## Table: minimum direct gaps for crystals that contain caesium

We calculated the minimum direct gaps of 9 crystals that contain caesium. The method was LAK, and the program was VASP. A note on structures. These were relaxed with r2SCAN before the calculations here. Unlike the other columns, the mean atomic mass needs no calculation. The formula gives it.

| crystal | mean atomic mass (u) | minimum direct gap (eV) |
|---|---|---|
| Cs3BrCl2 (P-3m1) | 92 | 4.8 |
| Cs2GeSnBr2Cl4 (I4/mmm) | 76 | 0.9 |
| Cs2TeCl6 (Fm-3m) | 67 | 3.2 |
| CsLuBr2Cl2 (R3m) | 90 | 5.1 |
| Cs2GeCl6 (Fm-3m) | 61 | 2.9 |
| Cs2CdSnBr2Cl4 (I4/mmm) | 80 | 2.9 |
| CsBrO3 (R3m) | 52 | 4.6 |
| CsRbSnI5Cl (Imm2) | 112 | 0.8 |
| Cs2BaSnBr2Cl4 (I4/mmm) | 82 | 3.7 |

In this table, knowing the mean atomic mass of a crystal tells you little about its minimum direct gap. The two are not clearly linked.